This entry covers 10 crystals with the rutile structure that contain fluorine. Their mean nearest-neighbour distance and lattice parameter c were calculated with PET-OMat-S, using UPET. The column of mean atomic mass comes from the formula, not from the calculations.

| crystal | mean atomic mass (u) | mean nearest-neighbour distance (Å) | c (Å) |
|---|---|---|---|
| SnF2 | 52.2 | 2.4101 | 3.8581 |
| MnF2 | 31.0 | 2.1478 | 3.3457 |
| VF2 | 29.6 | 2.1187 | 3.3232 |
| FeF2 | 31.3 | 2.0412 | 3.3177 |
| CuF2 | 33.8 | 1.9581 | 3.2151 |
| CoF2 | 32.3 | 2.0514 | 3.1896 |
| ZnF2 | 34.5 | 2.0666 | 3.1816 |
| NiF2 | 32.2 | 2.0228 | 3.1140 |
| MgF2 | 20.8 | 2.0137 | 3.0952 |
| BeF2 | 15.7 | 1.7084 | 2.5484 |

The lattice parameter c is largest for SnF2, with 3.8581 Å. It is smallest for BeF2, with 2.5484 Å. Sorting by mean nearest-neighbour distance roughly sorts by lattice parameter c in the same direction. The match is not exact.

ZnF2 has a larger mean nearest-neighbour distance than FeF2, at 2.0666 Å against 2.0412 Å. Yet its lattice parameter c is smaller, at 3.1816 Å against 3.3177 Å. NiF2 and CuF2 form a further exception. NiF2 has the larger mean nearest-neighbour distance, 2.0228 Å against 1.9581 Å, yet its lattice parameter c is smaller, 3.1140 Å against 3.2151 Å.